# Computed shear modulus and electronic permittivity of crystals of space group P31m

Here 8 crystals of space group P31m are listed with shear modulus and electronic permittivity. These values were calculated in VASP 6.6.1 with PBEsol.

<table>
<tr><th>crystal</th><th>shear modulus (GPa)</th><th>electronic relative permittivity</th></tr>
<tr><td>Rb3As5O9</td><td>4</td><td>3.125</td></tr>
<tr><td>Li5AgI6</td><td>5</td><td>3.569</td></tr>
<tr><td>Ca6As3Br2Cl</td><td>8</td><td>5.270</td></tr>
<tr><td>Al6AsN5</td><td>93</td><td>5.885</td></tr>
<tr><td>Be5CdTe6</td><td>33</td><td>7.779</td></tr>
<tr><td>Al5InP6</td><td>42</td><td>8.755</td></tr>
<tr><td>Al2GaAg3S6</td><td>33</td><td>8.860</td></tr>
<tr><td>Al6SbAs5</td><td>36</td><td>10.048</td></tr>
</table>

The table shows a tendency. As the shear modulus grows, the electronic permittivity mostly grows as well. One exception is Al6AsN5. Its shear modulus of 93 GPa exceeds the 33 GPa of Al2GaAg3S6. Its electronic permittivity, 5.885, is nevertheless lower than the 8.860 of Al2GaAg3S6.